### Crystals that contain barium: calculated band gaps

Here we give the band gaps for 8 crystals that contain barium. These are calculated values, obtained with WC in Elk 10.4.9. The atomic positions and cell shapes had already been relaxed with PBEsol, not with the method used for these calculations. The mean atomic mass depends only on the formula, so it is not a result of the calculations.

```
crystal     structure  mean atomic mass (u)  band gap (eV)
BaPtSb          P-6m2                   151            0.0
BaS         rock salt                    85            2.0
BaGa2          P6/mmm                    92            0.0
BaO         rock salt                    77            1.8
BaNi2As2         C2/m                    81            0.0
BaMn2Pb2       I4/mmm                   132            0.0
BaSrF4         P4/nmm                    50            6.8
BaCaLi2As2      P-3m1                    57            0.5
```

Crystals with a larger band gap tend to have a lower mean atomic mass, though not without exceptions. The rule does not hold for every pair. Although BaS has the larger band gap (2.0 eV, compared with 0.5 eV for BaCaLi2As2), its mean atomic mass of 85 u is higher than the 57 u of BaCaLi2As2.